# Work function and density of states near the Fermi level across films that contain silicon

VASP calculations with r2SCAN+rVV10 gave the work function and density of states near the Fermi level of the 9 films that contain silicon set out in the table. Before these calculations, all structures were relaxed with PBE.

| crystal | crystal structure | film | work function (eV) | DOS within 0.2 eV of the Fermi level (states/eV per atom) |
|---|---|---|---|---|
| TiIrSi2(010) | Pmc2_1 | 9.3 Å | 4.846 | 0.6 |
| Ni2SiGe(100) | P2_1 | 14.0 Å | 4.739 | 0.4 |
| CoNiSiGe(100) | P2_1 | 4.6 Å | 4.729 | 0.6 |
| NiSi(001) | Pnma | 8.5 Å | 4.659 | 0.5 |
| Ta2NbSiC2(110) | I4mm | 4.4 Å | 4.352 | 0.5 |
| LaRhSi3(100) | I4mm | 8.6 Å | 4.059 | 0.4 |
| NbSiC2(11-20) | R3m | 9.6 Å | 4.008 | 0.3 |
| LaNiSi2(001) | Cmcm | 8.2 Å | 3.906 | 0.6 |
| HfCoSi(110) | half-Heusler | 8.2 Å | 3.819 | 0.7 |

Work function runs from 3.819 eV for HfCoSi(110) up to 4.846 eV for TiIrSi2(010). In this table there is no clear relation between work function and density of states near the Fermi level. Work function hardly separates Ni2SiGe(100) from CoNiSiGe(100) (4.739 eV and 4.729 eV), whereas density of states near the Fermi level does so clearly (0.4 states/eV per atom and 0.6 states/eV per atom).